Calculated volume per atom and maximum atomic spin moment of crystals of space group P3m1 that contain molybdenum

The following table summarises volume per atom and maximum atomic spin moment for 14 crystals of space group P3m1 that contain molybdenum. The values were computed in VASP at the PBEsol level.

\begin{tabular}{lrr}
\hline
crystal & volume per atom (Å³) & max. spin moment of an atom (μB) \\
\hline
CrMoCN & 9.046 & 0.9 \\
ZrTiMo2N4 & 10.250 & 0.2 \\
TiCo8Mo3 & 11.582 & 0.3 \\
TaNbCo8Mo2 & 11.866 & 0.2 \\
TiNb2Co8Mo & 11.916 & 0.6 \\
TiTa2Co8Mo & 11.918 & 0.6 \\
Co3Ru2Mo & 12.250 & 1.2 \\
CoNiMo2 & 13.031 & 0.7 \\
CoCuMo2 & 13.352 & 0.7 \\
MnCoMo2Ge2 & 13.560 & 2.7 \\
MnMoAsP & 14.002 & 1.9 \\
MnMoSeS & 14.329 & 2.0 \\
FeMoSbP & 15.245 & 1.0 \\
FeMoBiP & 16.182 & 1.3 \\
\hline
\end{tabular}

The largest volume per atom in the table is found for FeMoBiP (16.182 Å³), the smallest for CrMoCN (9.046 Å³). Crystals with a larger maximum atomic spin moment tend to have a larger volume per atom as well, though not without exceptions.

The tendency does not hold for CrMoCN compared with TiNb2Co8Mo. With maximum atomic spin moment values of 0.9 μB and 0.6 μB, their volumes per atom are 9.046 Å³ and 11.916 Å³, so the volume per atom of CrMoCN is smaller. If the table is divided, the 3 crystals that contain phosphorus give a mean volume per atom of 15.143 Å³, and the others give 12.100 Å³.